Table of bulk modulus and estimated Vickers hardness for crystals that contain indium

The table lists the bulk modulus and estimated Vickers hardness of 20 crystals that contain indium, calculated with MACE-MPA-0 in MACE 0.3.16.

```
crystal               bulk modulus (GPa)  estimated Vickers hardness (GPa)
Al2In4B2SbAs7 (Amm2)                60.3                               3.4
AlIn2N3 (I-4m2)                    136.8                               9.2
AlGa2InSb4 (P3m1)                   46.8                               3.5
GaIn4Sb3As2 (R3m)                   45.5                               2.9
AlGa3InAs4N (Cm)                    68.8                               4.7
GaIn3Sb4 (Pmm2)                     42.9                               2.9
AlIn3Sb2P2 (Cmm2)                   54.6                               3.4
AlIn3Sb3As (R3m)                    45.6                               2.9
Al2In5As5P2 (R3m)                   61.0                               3.8
In6Sb5As (Cm)                       41.7                               2.6
AlIn3Sb2As2 (Cmm2)                  48.2                               3.0
GaIn3Sb4 (P-43m)                    43.0                               2.9
Ga3In5N8 (P-4)                     127.7                               8.9
Ga2In4Sb2AsP3 (Cm)                  54.7                               3.7
AlGa2InSb4 (P1)                     47.3                               3.5
In5P3N2 (R3m)                       77.4                               4.6
Al3In2As3P2 (Cm)                    75.0                               4.8
GaInAs2 (Cm)                        55.3                               3.7
Ga2In5N7 (R3m)                     120.5                               8.0
AlGaInSb3 (P3m1)                    46.1                               3.3
```

Crystals with a higher bulk modulus generally have a higher estimated Vickers hardness as well, though not without exception. The tendency does not hold for Al2In4B2SbAs7 and AlGa2InSb4 (P3m1). Although Al2In4B2SbAs7 has a higher bulk modulus (60.3 GPa, against 46.8 GPa for AlGa2InSb4 (P3m1)), its estimated Vickers hardness of 3.4 GPa is lower than the 3.5 GPa of AlGa2InSb4 (P3m1). Another exception is AlIn3Sb2P2, whose bulk modulus of 54.6 GPa is higher than the 47.3 GPa of AlGa2InSb4 (P1), while its estimated Vickers hardness of 3.4 GPa is nonetheless lower than that of AlGa2InSb4 (P1), which is 3.5 GPa.